Crystals of space group Amm2 that contain silicon: computed bulk modulus, maximum zone-centre phonon frequency without LO shift and formation energy

We calculate the bulk modulus, maximum zone-centre phonon frequency without LO shift and formation energy of 10 crystals of space group Amm2 that contain silicon with PET-OMAD-S, using UPET, and collect the results in the table below.

```
crystal	bulk modulus (GPa)	max. phonon at Γ, no LO shift (cm⁻¹)	formation energy (eV/atom)
HfSi3C4	183.9	842.04	-0.04
ZrSi3C4	180.3	820.66	-0.01
TiSi3C4	194.1	801.87	-0.12
Ti3Ta3Si4	173.4	477.37	-0.80
Ti3Mo3Si4	182.8	475.63	-0.69
ZrHfRe2Si2	210.8	463.50	-0.81
HfTi3Si8	132.4	458.18	-0.66
ZrTi2NbSi8	136.8	449.75	-0.66
TaVSi4	162.4	446.24	-0.41
Zr5HfTi4Si6	124.2	363.98	-0.90
```

- Crystals with a higher maximum zone-centre phonon frequency without LO shift mostly have a higher bulk modulus as well.
- A comparison of ZrSi3C4 and ZrHfRe2Si2 runs against this tendency. ZrSi3C4 has the higher maximum zone-centre phonon frequency without LO shift of the two (820.66 cm⁻¹ against 463.50 cm⁻¹), while its bulk modulus (180.3 GPa) is lower than that of ZrHfRe2Si2 (210.8 GPa).
- HfTi3Si8 and TaVSi4 contradict the tendency too. The maximum zone-centre phonon frequency without LO shift is 458.18 cm⁻¹ for HfTi3Si8 and 446.24 cm⁻¹ for TaVSi4, so HfTi3Si8 has the higher maximum zone-centre phonon frequency without LO shift, yet the bulk modulus of HfTi3Si8, at 132.4 GPa, is lower than the value of 162.4 GPa for TaVSi4.
- The bulk modulus spans from 124.2 GPa for Zr5HfTi4Si6 to 210.8 GPa for ZrHfRe2Si2.
- Averaging over the 6 crystals that contain titanium, we obtain a bulk modulus of 157.3 GPa. The remaining crystals average 184.4 GPa.
- The bulk modulus changes direction within the series TiSi3C4 194.1 GPa, ZrSi3C4 180.3 GPa, HfSi3C4 183.9 GPa, in which one element descends its group.